Films with (11-20) faces: ionisation energy and band gap

Here are 7 films with (11-20) faces, each with its ionisation energy and band gap. None of these numbers is measured. They come from vdW-DF calculations that I ran in SIESTA 5.4.2. Before these calculations, I had relaxed the crystal structures with PBE.

```
crystal	crystal structure	film	ionisation energy (eV)	band gap (eV)
Ga2In3As4P(11-20)	R3m	4.2 Å	5.2	1.679
SiC(11-20)	P-6m2	10.8 Å	5.1	0.820
AlBN2(11-20)	P3m1	8.6 Å	5.2	2.733
LiTaO3(11-20)	R3c	5.2 Å	6.4	3.828
PbSbAsO6(11-20)	P312	5.2 Å	6.7	2.717
Ga2SbP(11-20)	R3m	4.1 Å	5.1	1.529
Al2PN(11-20)	R3m	3.5 Å	5.9	2.765
```

With a band gap of 2.733 eV for AlBN2(11-20) and 2.717 eV for PbSbAsO6(11-20), the two are nearly alike in that respect. Their ionisation energies, 5.2 eV and 6.7 eV, are not. The band gap and the ionisation energy largely move in step: the larger the one, the higher the other, as a rule. The rule does not hold for Al2PN(11-20) compared with PbSbAsO6(11-20). Its band gap is larger (2.765 eV versus 2.717 eV), but its ionisation energy is lower (5.9 eV versus 6.7 eV).